A table of Fermi velocity and density of states near the Fermi level for crystals that contain carbon

We calculated the Fermi velocity and density of states near the Fermi level of 11 crystals that contain carbon with WC, using FLEUR MaX-R8.1, and collect the results here. We took the structures as relaxed with r2SCAN and did not relax them again. Note that the mean atomic mass comes from the formula alone, not from the calculations.

| crystal | structure | mean atomic mass (u) | mean Fermi velocity (×10⁵ m/s) | DOS within 0.2 eV of the Fermi level (states/eV per atom) |
|---|---|---|---|---|
| SnGeSiC | Pmm2 | 57.9 | 8.281 | 0.27 |
| WMoSiC | Pmm2 | 80.0 | 3.852 | 0.47 |
| TiWSiC | R3m | 68.0 | 3.797 | 0.72 |
| WMoC2 | R-3m | 76.0 | 6.180 | 0.58 |
| TiNbCN | P4/mmm | 41.7 | 7.089 | 0.39 |
| ZrTiC2 | R-3m | 40.8 | 5.375 | 0.16 |
| TiNbCN | Pmm2 | 41.7 | 2.580 | 0.75 |
| VWC2 | Pmm2 | 64.7 | 2.949 | 0.75 |
| TaWC2 | Pmm2 | 97.2 | 3.642 | 0.63 |
| ZrTaCN | P4/mmm | 74.5 | 8.682 | 0.33 |
| ZrTaC | P3m1 | 94.7 | 2.825 | 1.00 |

In this table, ZrTaCN has the highest Fermi velocity, at 8.682 ×10⁵ m/s, and TiNbCN (Pmm2) the lowest, at 2.580 ×10⁵ m/s. Crystals with a higher Fermi velocity mostly have a lower density of states near the Fermi level, though the trend is not strict. One exception is TiNbCN (P4/mmm), with a Fermi velocity of 7.089 ×10⁵ m/s and a density of states near the Fermi level of 0.39 states/eV per atom, compared with ZrTiC2, with a Fermi velocity of 5.375 ×10⁵ m/s and a density of states near the Fermi level of 0.16 states/eV per atom. Its Fermi velocity is higher, but its density of states near the Fermi level is higher.